For 8 crystals that contain nickel, the table gives the net spin moment per atom and band gap on the k-point mesh as calculated with r2SCAN in VASP. All structures used here had previously been relaxed with PBE+U. Gaps under 0.1 eV are given as zero.

| crystal | structure | net moment per atom (μB) | gap on the k-point mesh (eV) |
|---|---|---|---|
| Ti2NiO5 | Cmcm | 0.00 | 1.6 |
| Li4Ni3O3F4 | I4/mmm | 0.00 | 2.3 |
| CsRb2Ni2F7 | I4/mmm | 0.00 | 3.1 |
| Ni4Sb2O9 | P2_1 | 0.04 | 0.0 |
| NiAuF4 | Cmmm | 0.17 | 0.0 |
| K3NiF5 | P4/mbm | 0.22 | 1.1 |
| TiNi2O5 | C2/c | 0.25 | 0.0 |
| Mn4Ni3PbO12 | R-3 | 0.90 | 0.0 |

Where the net spin moment per atom is larger, the band gap on the k-point mesh is mostly smaller. The tendency does not hold for K3NiF5 and Ni4Sb2O9: the net spin moment per atom of K3NiF5 is larger (0.22 μB against 0.04 μB), but its band gap on the k-point mesh, 1.1 eV, is larger than that of Ni4Sb2O9, 0.0 eV.